In this experiment the distance to the site's neighbours, change in volume per atom and gap between filled and empty levels of 6 point defects in crystals that contain oxygen were computed with PBEsol, and the unnamed code was used for all runs. The table collects the results.

```
crystal,crystal structure,defect,mean distance to neighbours (Å),change in volume (%),gap between filled and empty levels (eV)
Sr2NbAlO6,Fm-3m,"S-doped, cell of 40 atoms",2.23,3.7,2.51
GeO2,Pbcn,"Sn-doped, cell of 24 atoms",2.03,3.6,1.74
Y2O3,P-3m1,"P-doped, cell of 45 atoms",2.70,3.0,0.02
BaTiO3,Amm2,"Rb-doped, cell of 40 atoms",2.86,0.2,0.00
AlGa3O6,R3,8.33% Ge,2.04,1.3,0.00
CaTiO3,Pnma,12.5% Ta,1.97,1.3,0.00
```

As a rule, where the change in volume per atom is larger, the gap between filled and empty levels is larger too.